The table lists transverse speed of sound and bulk modulus for 15 crystals of space group Fmm2. All values were calculated with PBEsol in the unnamed code.

```
crystal       transverse speed of sound (km/s)  bulk modulus (GPa)
Cs4Ag3AuO4                                 1.3                24.9
Ga2Tl2Te3Se                                1.5                29.1
Zn2AlAgS2O2                                2.3                93.0
Co2Sn3Pb                                   2.3               108.5
Ge3Sn                                      2.3                53.7
MgCu2SiSe2S2                               2.5                75.0
TaW3Mo                                     2.8               289.5
AlGaIn2As2P2                               2.8                68.9
Ta3MoSi2                                   3.0               232.7
Si3Sn                                      3.2                69.2
ZrHfTa2Si2                                 3.3               181.0
Zr3WSi2                                    3.6               164.3
CrW3C2N2                                   4.2               390.8
Nb4C3N                                     4.4               298.5
Si3Ge4SnC8                                 5.4               191.1
```

For the transverse speed of sound, Cs4Ag3AuO4 marks the low end of the table and Si3Ge4SnC8 the high end. Sorting by the transverse speed of sound roughly sorts the crystals by the bulk modulus as well, in the same direction. The tendency does not hold for Zr3WSi2 and TaW3Mo. Zr3WSi2 has a higher transverse speed of sound (3.6 km/s vs. 2.8 km/s). Its bulk modulus is nonetheless lower (164.3 GPa vs. 289.5 GPa). For the 3 crystals that contain carbon, the mean transverse speed of sound is 4.7 km/s. For the rest it is 2.6 km/s.